## Crystals of space group I-4m2 that contain oxygen: formation energy and lattice parameter a

In this exercise we look at 10 crystals of space group I-4m2 that contain oxygen. For each one, the formation energy and lattice parameter a were calculated with PBE+D3(BJ), using VASP.

| crystal | formation energy (eV/atom) | a (Å) |
|---|---|---|
| SiSn2O2 | -0.43 | 3.737 |
| GeSn2O2 | -0.50 | 3.733 |
| Pb2CO2 | 0.22 | 3.690 |
| Sn2CO2 | -0.48 | 3.508 |
| Ti2CO2 | -1.78 | 3.274 |
| Ge2CO2 | -0.71 | 3.131 |
| Ti2GeO2 | -1.60 | 3.102 |
| V2CO2 | -1.23 | 3.096 |
| Ti2SiO2 | -1.55 | 3.065 |
| Si2CO2 | -1.60 | 2.944 |

The largest lattice parameter a in the table belongs to SiSn2O2 (3.737 Å). The smallest belongs to Si2CO2 (2.944 Å). Comparing the columns, crystals with a larger lattice parameter a mostly have a higher formation energy as well. An exception appears with Ti2CO2 and V2CO2. Although Ti2CO2 has the larger lattice parameter a (3.274 Å against 3.096 Å), its formation energy of -1.78 eV/atom is lower than the -1.23 eV/atom of V2CO2. Splitting the table helps here. The 3 crystals that contain tin average 3.659 Å in lattice parameter a, while the rest average 3.186 Å.